For 9 crystals that contain tungsten, density and volume per atom were calculated with PBEsol using Quantum ESPRESSO 7.5. The results are listed below. The mean atomic mass needs no calculation. It is fixed by the formula.

| crystal | mean atomic mass (u) | density (g/cm³) | volume per atom (Å³) |
|---|---|---|---|
| WMo3N4 (P-6m2) | 66.0 | 11.117 | 9.853 |
| Re2WMo5 (P-4m2) | 129.5 | 14.048 | 15.308 |
| Ta2W3MoC6 (Cm) | 90.1 | 14.135 | 10.587 |
| IrWO4 (Cmmm) | 73.3 | 11.124 | 10.948 |
| V3Ga2WC2 (P3m1) | 62.5 | 8.688 | 11.949 |
| Ta4WN5 (P-6m2) | 97.8 | 15.442 | 10.513 |
| ReW2MoO12 (P4mm) | 52.6 | 6.381 | 13.693 |
| Ta3Nb2WC6 (P-62m) | 82.0 | 12.243 | 11.128 |
| TiWN2 (Pmm2) | 64.9 | 11.134 | 9.684 |

Crystals with a higher density mostly have a higher mean atomic mass as well. Ta2W3MoC6 and Re2WMo5 do not fit this pattern. Density is higher for Ta2W3MoC6 (14.135 g/cm³ against 14.048 g/cm³), while its mean atomic mass is lower (90.1 u against 129.5 u). The density follows from two quantities: the mean atomic mass in u and the volume per atom in Å³. Their ratio, times 1.6605, is the density in g/cm³. The 3 crystals that contain tantalum have a mean density of 13.940 g/cm³. The others average 10.415 g/cm³. Of all entries, Ta4WN5 shows the highest density and ReW2MoO12 the lowest: 15.442 g/cm³ against 6.381 g/cm³. Some of these crystals exist only on paper. Calculations of this kind cannot show whether all of them can be made.